Table 1 gives calculated values of band gaps for 14 crystals that contain oxygen. The calculations used WC and were run in Quantum ESPRESSO 7.5. The geometries used here come from an earlier relaxation with PBEsol. Unlike the other columns, the mean atomic mass comes from the formula alone.

| crystal | mean atomic mass (u) | band gap (eV) |
|---|---|---|
| PbAs2O6 (P-31m) | 50.34 | 2.2 |
| LuScO3 (R3m) | 53.58 | 3.1 |
| Co3O4 (Fd-3m) | 34.40 | 0.2 |
| Si3GeO8 (P3m1) | 23.74 | 4.8 |
| ZrGeO4 (Cmmm) | 37.98 | 1.3 |
| TiAl2BiO6 (R3) | 40.68 | 0.0 |
| Al2O3 (C2/m) | 20.39 | 4.5 |
| BaMgHfTiO6 (Pmmm) | 48.40 | 2.2 |
| K4SiSnO6 (P2_1/m) | 33.27 | 2.8 |
| WO3 (P2_1/c) | 57.96 | 1.4 |
| KLaSn2O6 (P4/mmm) | 51.14 | 1.4 |
| MgIr4O8 (R3m) | 70.86 | 0.0 |
| MnFeC2O6 (R-3) | 23.08 | 0.0 |
| La2AlFeO6 (P4/mmm) | 45.66 | 0.0 |

The mean atomic mass varies without a clear dependence on the band gap.